### Volume per atom, density and band gap of crystals of space group R-3m

For 14 crystals of space group R-3m, volume per atom, density and band gap were calculated with r2SCAN+D3(BJ) in VASP 6.6.1 and are tabulated below. The mean atomic mass is not a calculated result but follows from the formula.

```json
[
  {"crystal": "SnP", "volume per atom (Å³)": 26.750, "density (g/cm³)": 4.65, "band gap (eV)": 0.0, "mean atomic mass (u)": 74.8},
  {"crystal": "InSe", "volume per atom (Å³)": 29.714, "density (g/cm³)": 5.41, "band gap (eV)": 0.8, "mean atomic mass (u)": 96.9},
  {"crystal": "Bi2Sb2O3", "volume per atom (Å³)": 20.735, "density (g/cm³)": 8.12, "band gap (eV)": 0.0, "mean atomic mass (u)": 101.4},
  {"crystal": "ZnGa2S4", "volume per atom (Å³)": 20.006, "density (g/cm³)": 3.95, "band gap (eV)": 1.6, "mean atomic mass (u)": 47.6},
  {"crystal": "SiP", "volume per atom (Å³)": 20.178, "density (g/cm³)": 2.43, "band gap (eV)": 0.7, "mean atomic mass (u)": 29.5},
  {"crystal": "Bi", "volume per atom (Å³)": 35.410, "density (g/cm³)": 9.80, "band gap (eV)": 0.0, "mean atomic mass (u)": 209.0},
  {"crystal": "P", "volume per atom (Å³)": 15.444, "density (g/cm³)": 3.33, "band gap (eV)": 0.0, "mean atomic mass (u)": 31.0},
  {"crystal": "Ga2S3", "volume per atom (Å³)": 18.728, "density (g/cm³)": 4.18, "band gap (eV)": 0.5, "mean atomic mass (u)": 47.1},
  {"crystal": "LaCl", "volume per atom (Å³)": 32.611, "density (g/cm³)": 4.44, "band gap (eV)": 0.0, "mean atomic mass (u)": 87.2},
  {"crystal": "MgGeP2", "volume per atom (Å³)": 17.340, "density (g/cm³)": 3.80, "band gap (eV)": 0.0, "mean atomic mass (u)": 39.7},
  {"crystal": "BSb", "volume per atom (Å³)": 18.301, "density (g/cm³)": 6.01, "band gap (eV)": 0.0, "mean atomic mass (u)": 66.3},
  {"crystal": "CdSnAs2", "volume per atom (Å³)": 22.359, "density (g/cm³)": 7.07, "band gap (eV)": 0.0, "mean atomic mass (u)": 95.2},
  {"crystal": "Rb2SeBr3Cl3", "volume per atom (Å³)": 29.924, "density (g/cm³)": 3.67, "band gap (eV)": 2.3, "mean atomic mass (u)": 66.2},
  {"crystal": "CdCN2", "volume per atom (Å³)": 13.161, "density (g/cm³)": 4.81, "band gap (eV)": 2.8, "mean atomic mass (u)": 38.1}
]
```

The volume per atom is largest for Bi, at 35.410 Å³, and smallest for CdCN2, at 13.161 Å³. Where the mean atomic mass is higher, the volume per atom is usually larger too. The trend does not hold for Bi2Sb2O3 and Rb2SeBr3Cl3: with a higher mean atomic mass (101.4 u against 66.2 u), Bi2Sb2O3 has a smaller volume per atom (20.735 Å³ against 29.924 Å³). Similar mean atomic mass (66.3 u for BSb, 66.2 u for Rb2SeBr3Cl3) does not imply similar volume per atom here: 18.301 Å³ against 29.924 Å³.